Calculated maximum atomic spin moments for crystals of three elements

Below are maximum atomic spin moments of 14 crystals of three elements. We calculated them with SIESTA at the PBEsol level. Structure relaxation was done separately, with PBE. Note on the mass column: these values come from the formulas, not from the calculations.

| crystal | structure | max. spin moment of an atom (μB) | mean atomic mass (u) |
|---|---|---|---|
| CrAgSe2 | R3m | 3.205 | 79.45 |
| V4GaS8 | F-43m | 1.215 | 40.77 |
| InCoNi | P6_3/mmc | 0.792 | 77.48 |
| MgMnSe2 | R3m | 4.533 | 59.30 |
| ScHfCo2 | Heusler | 0.541 | 85.33 |
| Ni2CuO4 | spinel | 0.277 | 34.99 |
| TaVSe5 | I4mm | 0.945 | 89.54 |
| VCrO4 | Cmcm | 2.707 | 27.82 |
| TiVO4 | Pc | 0.945 | 27.13 |
| CrAuO2 | R-3m | 2.830 | 70.24 |
| MnCdSe2 | I4_1/amd | 4.362 | 81.32 |
| CdNiO2 | R-3m | 1.531 | 50.78 |
| TiBO3 | R-3c | 0.931 | 21.33 |
| MnInNi2 | Pm-3m | 3.431 | 71.79 |

Of all entries, MgMnSe2 has the largest maximum atomic spin moment, 4.533 μB. Ni2CuO4 has the smallest one, 0.277 μB. Sorting by mean atomic mass does not bring any clear order into the maximum atomic spin moment. 3 crystals in the table contain manganese. Their mean maximum atomic spin moment is 4.109 μB, compared with 1.447 μB for the remaining ones.